# Crystals of space group P-3m1 that contain oxygen and their calculated maximum atomic spin moment and formation energy

We consider 18 crystals of space group P-3m1 that contain oxygen. Their maximum atomic spin moment and formation energy were calculated at the PBE+U level with VASP 6.6.1 and are listed in the table.

| crystal | max. spin moment of an atom (μB) | formation energy (eV/atom) |
|---|---|---|
| Ba2VCoO6 | 0.0 | -2.54 |
| ScV2Tl3O8 | 0.0 | -2.16 |
| RbK2V3O8 | 1.8 | -2.44 |
| Mg3NiGe2O8 | 1.8 | -2.40 |
| SrNi2Si2O8 | 2.2 | -2.26 |
| Ba3TiV2O9 | 2.2 | -3.09 |
| Rb2K2V5O12 | 2.4 | -2.28 |
| NaVSeO4 | 2.7 | -1.53 |
| Ba3V2CoO9 | 2.7 | -2.68 |
| Sr5V3Cr2O15 | 2.8 | -2.81 |
| Ba3Sr2Cr5O14 | 2.9 | -2.63 |
| CrTlW2O8 | 2.9 | -2.05 |
| Na3VMn2O8 | 3.0 | -1.80 |
| Mn2InMo4O17 | 3.3 | -1.75 |
| Sr5Mn5O14 | 3.5 | -2.46 |
| Rb3V2FeO8 | 4.3 | -2.25 |
| Ca3Nb2MnO9 | 4.6 | -3.02 |
| Eu5Ta4O15 | 6.7 | -3.44 |

Within this table, the formation energy and the maximum atomic spin moment show no clear relation.